Band gap, effective electron mass, Debye temperature and mean nearest-neighbour distance for a set of crystals that contain oxygen

The table below lists the band gap, effective electron mass, Debye temperature and mean nearest-neighbour distance of 8 crystals that contain oxygen, calculated with LDA in the unnamed plane-wave code.

```
crystal	band gap (eV)	electron mass (mₑ)	elastic Debye temperature (K)	mean nearest-neighbour distance (Å)
MgZnIn4O8 (F-43m)	1.70	0.2	449.5	2.0446
HfTi2Pb3O9 (Cm)	2.08	0.8	315.0	2.0050
LaScNb2O8 (C2)	3.24	1.4	463.1	1.9468
Li8SnO6 (P6_3cm)	2.52	0.6	596.3	1.9086
MgZnAl4O8 (F-43m)	4.71	0.4	799.0	1.9027
Ga3InCu4O8 (C2/m)	0.91	0.5	442.9	1.8605
ScAlGa2O6 (Cm)	3.45	0.4	595.4	1.8523
SiGe3N4O2 (P1)	3.43	0.4	561.2	1.7212
```

The Debye temperature and the band gap tend to rise together: a higher Debye temperature usually comes with a larger band gap. Li8SnO6 goes against this trend. Its Debye temperature is higher than that of SiGe3N4O2, 596.3 K against 561.2 K. Yet its band gap is smaller, 2.52 eV against 3.43 eV. Among these crystals, MgZnAl4O8 has the highest Debye temperature, at 799.0 K, and HfTi2Pb3O9 the lowest, at 315.0 K.